**Values of shear modulus and Poisson's ratio for crystals that contain indium**

Calculations with PBEsol in SIESTA 5.4.2 gave shear modulus and Poisson's ratio for 9 crystals that contain indium. The table collects the results. The column of mean atomic mass needs no calculation. The formula fixes it.

```
crystal             shear modulus (GPa)  mean atomic mass (u)  Poisson's ratio
InPb (R-3m)                        5.52                 161.0           0.4342
AlInSbN (P3m1)                    22.31                  69.4           0.3545
ScIn3N4 (Pm-3m)                  105.92                  55.7           0.2458
InAgO (C2/c)                       8.59                  79.6           0.4277
In5As2N3 (I-4m2)                  26.95                  76.6           0.3582
Sc3InN4 (P4/mmm)                 139.65                  38.2           0.2148
MgIn4HgS8 (F-43m)                 21.50                  67.2           0.3603
ScInN2 (R-3m)                    110.69                  46.9           0.2606
La3In (Cu3Au type)                22.37                 132.9           0.2842
```

Where the Poisson's ratio is higher, the shear modulus is usually lower. One exception is In5As2N3. Its Poisson's ratio of 0.3582 exceeds the 0.3545 of AlInSbN. Its shear modulus, 26.95 GPa, is nevertheless higher than the 22.31 GPa of AlInSbN.

Crystals that contain scandium number 3. Their shear modulus averages 118.75 GPa. The rest average 17.87 GPa. The shear modulus is highest for Sc3InN4 (139.65 GPa). It is lowest for InPb (5.52 GPa).